**Computed formation energy, density and band gap of crystals of space group R3m that contain phosphorus**

We calculated the formation energy, density and band gap of 11 crystals of space group R3m that contain phosphorus with revPBE+D3(BJ), using CP2K, and collected the results in the table below. The mean atomic mass is not a calculated result. It follows directly from the formula.

```
crystal     formation energy (eV/atom)  density (g/cm³)  mean atomic mass (u)  band gap (eV)
AlGa6P7                        -0.4289            3.948                  47.3            1.6
K4ZnAsP                        -0.3833            2.252                  46.8            1.1
AlIn6P7                        -0.1909            4.519                  66.6            0.9
Cs4ZnAsP                       -0.3214            3.654                 100.4            0.9
Ga4InAs3P2                     -0.2889            4.995                  68.0            0.7
SnPbAsP                         0.1541            5.566                 108.0            0.5
Al2SbP                         -0.2185            3.603                  51.7            0.5
SnPbSbP                         0.1961            5.576                 119.7            0.4
AlB6P7                         -0.3908            3.020                  22.0            0.0
In2SbP                         -0.0426            5.306                  95.6            0.0
Ga4InSb3P2                     -0.1415            5.215                  82.1            0.0
```

The formation energy is highest for SnPbSbP (0.1961 eV/atom) and lowest for AlGa6P7 (-0.4289 eV/atom). As a rule of thumb for this table, the higher the formation energy, the higher the density, although the trend is not strict. The trend does not hold for K4ZnAsP and AlGa6P7. The formation energy is -0.3833 eV/atom for K4ZnAsP and -0.4289 eV/atom for AlGa6P7, while the density is 2.252 g/cm³ for K4ZnAsP, which is lower than the 3.948 g/cm³ of AlGa6P7.